# Crystals that contain oxygen compared by band gap and formation energy

For 9 crystals that contain oxygen, the band gap and formation energy were calculated with PBE in VASP. The results are listed in the table below.

```
crystal    structure  band gap (eV)  formation energy (eV/atom)
CdCuSn2O4       Imm2           0.00                       -0.91
Ba3VO5        I4/mcm           0.00                       -2.65
La2WO6         I-42m           4.05                       -2.97
ZrPb2O6         C222           1.51                       -1.39
PdPbO2          Imma           0.00                       -0.83
In3Cu5O4          Cm           0.00                       -0.46
Lu4PClO4        C2/m           0.59                       -2.99
ZrHfTiO6        Imm2           1.70                       -3.19
MgSnO2           R3m           0.15                       -1.73
```

Sorted by band gap, the crystals fall roughly into the reverse order by formation energy. A larger band gap usually comes with a lower formation energy. Compare ZrPb2O6 (band gap 1.51 eV, formation energy -1.39 eV/atom) with Ba3VO5 (band gap 0.00 eV, formation energy -2.65 eV/atom). The band gap is larger for ZrPb2O6, but the formation energy is higher, contrary to the tendency.

These calculations say nothing about whether each crystal can be made. Some of the crystals exist only on paper.